Point defects in crystals that contain oxygen: distance to the site's neighbours and maximum gap near the Fermi level

We calculated the distance to the site's neighbours and maximum gap near the Fermi level for 14 point defects in crystals that contain oxygen with PBEsol in the unnamed code, and the results are listed below.

```
crystal     crystal structure                      defect  mean distance to neighbours (Å)  max. gap near the Fermi level (eV)
Ta2O5                    Cmmm   S-doped, cell of 42 atoms                            2.399                                1.66
LuVO4                  I4_1/a                    6.25% Se                            2.249                                1.07
ZrO2                   P2_1/c  Na-doped, cell of 24 atoms                            2.341                                3.46
BaGeB2O6                  R-3                      25% Al                            1.777                                3.29
NbAlO4                   Pnc2  Co-doped, cell of 24 atoms                            1.919                                1.09
Nb2O5                    C2/c  Cu-doped, cell of 42 atoms                            1.974                                1.79
GeO2                   rutile                    6.25% Pb                            2.093                                1.20
Ba3HfTi2O9               Cmm2   P-doped, cell of 30 atoms                            2.492                                1.25
BaTiO3                   P4mm   Y-doped, cell of 40 atoms                            2.750                                2.05
Ag2O3                    Fdd2  Bi-doped, cell of 30 atoms                            2.232                                0.20
LiO                  P6_3/mmc  Zn-doped, cell of 72 atoms                            2.101                                1.32
Y2O3                     Ia-3   H-doped, cell of 40 atoms                            2.344                                3.49
Ba3ZnN2O               P4/mmm  Se-doped, cell of 28 atoms                            2.211                                0.33
Mg4NiO5                  C2/m  Fe-doped, cell of 50 atoms                            2.120                                1.15
```

For this set of crystals, there is no clear link between the distance to the site's neighbours and the maximum gap near the Fermi level. Of all the crystals in the table, Y-doped BaTiO3 has the largest distance to the site's neighbours, 2.750 Å, and BaGeB2O6 with 25% Al has the smallest, 1.777 Å.